Below, 9 crystals of space group P-62m are compared by their volume per atom and density, each calculated with PBE as implemented in VASP 6.6.1.

| crystal | volume per atom (Å³) | density (g/cm³) |
|---|---|---|
| NaCl | 23.7 | 2.05 |
| SiGe3 | 21.1 | 4.85 |
| GaAs5 | 20.4 | 6.03 |
| Rh5Ir | 14.1 | 13.84 |
| P3N2 | 11.8 | 3.40 |
| AlB2N3 | 11.3 | 2.22 |
| Ti3H2 | 11.0 | 4.40 |
| Nb2MoN3 | 10.7 | 8.41 |
| SiB6 | 9.6 | 2.29 |

Of all entries, NaCl shows the largest volume per atom, 23.7 Å³, and SiB6 the smallest, 9.6 Å³. No obvious connection between the density and the volume per atom emerges from these values. Mean atomic mass divided by volume per atom gives the density. When these are expressed in u and Å³, the conversion to g/cm³ is a multiplication by 1.6605. The mean volume per atom is 11.3 Å³ among the 3 crystals that contain nitrogen and 16.6 Å³ among the rest.